In this exercise we examine 14 films that contain tungsten. The table reports their density of states near the Fermi level and work function, each calculated with PBE as implemented in CP2K. It should be mentioned that the crystal structures had been relaxed with PBEsol before these values were calculated.

```
crystal          crystal structure                    film  DOS within 0.2 eV of the Fermi level (states/eV per atom)  work function (eV)
WO2(001)                    rutile                   6.7 Å                                                       0.16                 3.9
WSiC2(11-20)                  P3m1                   6.2 Å                                                       0.28                 4.9
W5Si5Ge3C2(100)                  –   8 Å, C at the surface                                                       0.49                 4.8
Cu5W(10-10)                 P6_322                   3.9 Å                                                       0.52                 4.1
WMo2N3(11-20)                P-6m2                   8.5 Å                                                       0.57                 4.3
WSi2(101)                   I4/mmm                   5.9 Å                                                       0.64                 5.1
TaWSi4(0001)                     –  9 Å, Ta at the surface                                                       0.66                 4.0
TiWN2(11-20)                 P-6m2                   5.7 Å                                                       0.76                 4.2
WMo(010)                      Imma                   6.7 Å                                                       0.93                 4.9
W2Mo5(0001)                   R-3m                   6.3 Å                                                       0.97                 4.0
TiW2(11-20)              CdI2 type                  11.1 Å                                                       1.04                 4.6
NbW(100)                      Cmmm                   9.6 Å                                                       1.22                 3.8
TiW3(010)                     Cmmm                   4.5 Å                                                       1.43                 4.6
TiW4(010)                     Fmmm                   4.5 Å                                                       1.53                 4.6
```

In this table, the work function and the density of states near the Fermi level show no clear relation to each other.